The following table gives calculated density and volume per atom for 8 crystals that contain ytterbium. The calculations used PBE and were carried out in VASP. Note for newcomers: the mean atomic mass column comes from the chemical formula, not from the calculations.

\begin{tabular}{lrrr}
\hline
crystal & density (g/cm³) & volume per atom (Å³) & mean atomic mass (u) \\
\hline
YbBe5 (F-43m) & 5.2 & 11.57 & 36.4 \\
YbAl3 (Cu3Au type) & 5.6 & 18.91 & 63.5 \\
YbAuS3 (cubic perovskite) & 6.9 & 22.47 & 93.2 \\
YbSe4 (Pm-3m) & 5.3 & 30.64 & 97.8 \\
Yb3Be2 (Pm-3m) & 6.4 & 28.06 & 107.4 \\
Yb2LaAl2 (I4/mmm) & 6.2 & 28.70 & 107.8 \\
Yb2Ti (I4/mmm) & 7.1 & 30.83 & 131.3 \\
YbBi (I4\_1/amd) & 10.6 & 29.82 & 191.0 \\
\hline
\end{tabular}

The highest density in the table belongs to YbBi, and the lowest density belongs to YbBe5. The table shows a positive tendency between mean atomic mass and density. A higher mean atomic mass mostly comes with a higher density.

When Yb2LaAl2 and YbAuS3 are compared, the tendency is reversed: Yb2LaAl2 has the higher mean atomic mass, 107.8 u against 93.2 u, yet its density is lower, 6.2 g/cm³ against 6.9 g/cm³. Density equals mean atomic mass divided by volume per atom. The atoms of Yb2LaAl2 are heavier than those of YbAuS3, but they occupy 28.70 Å³ each against 22.47 Å³. The larger volume is enough to make Yb2LaAl2 the less dense crystal.